### Table of minimum direct gap and ionisation energy for films that contain oxygen

We calculate the minimum direct gap and ionisation energy of 10 films that contain oxygen. We use PBEsol+D3(BJ) and run the calculations in GPAW. The table below shows the results. Before these calculations we relax all structures with r2SCAN.

| crystal | crystal structure | film | minimum direct gap (eV) | ionisation energy (eV) |
|---|---|---|---|---|
| NaIO4(001) | I4_1/a | 11.7 Å | 2.41 | 8.2 |
| GeO2(100) | rutile | 6.6 Å | 2.37 | 8.3 |
| Li2SiO3(110) | Cmc2_1 | 14.0 Å | 4.45 | 5.7 |
| MgZnO2(001) | I4_1/amd | 10.6 Å | 2.84 | 4.5 |
| Al2O3(001) | C2/m | 10.9 Å | 2.89 | 6.6 |
| Na2Be2O3(001) | P2_1/c | 12.3 Å | 3.11 | 4.7 |
| NaNO2(010) | Imm2 | 8.1 Å | 1.81 | 6.2 |
| SnSiO4(100) | P-42_1m | 6.8 Å | 2.16 | 7.6 |
| SiO2(0001) | P3_221 | 9.1 Å | 3.90 | 8.4 |
| Cs2O(11-20) | R-3m | 18.6 Å | 0.92 | 2.2 |

Compare the minimum direct gap with the ionisation energy. No clear trend links them in this set. SiO2(0001) has the highest ionisation energy in the table, at 8.4 eV. Cs2O(11-20) has the lowest, at 2.2 eV.